### Crystals with the rock-salt structure, with calculated band gaps

Values of band gaps for 8 crystals with the rock-salt structure. They were calculated in VASP with r2SCAN+D4. The mean atomic mass is not a calculated result. It follows from the formula.

```
crystal,mean atomic mass (u),band gap (eV)
PbSe,143,0.6
CdTe,120,0.0
PbS,120,0.6
SnSe,99,0.6
GdN,86,0.0
KBr,60,5.1
KCl,37,5.8
KF,29,7.0
```

Down one group: KF 7.0 eV, KCl 5.8 eV, KBr 5.1 eV. The band gap falls at each step. There is a tendency here. Crystals with a higher mean atomic mass usually have a smaller band gap. Compare PbSe with GdN. PbSe has the higher mean atomic mass (143 u against 86 u), but its band gap is larger (0.6 eV against 0.0 eV).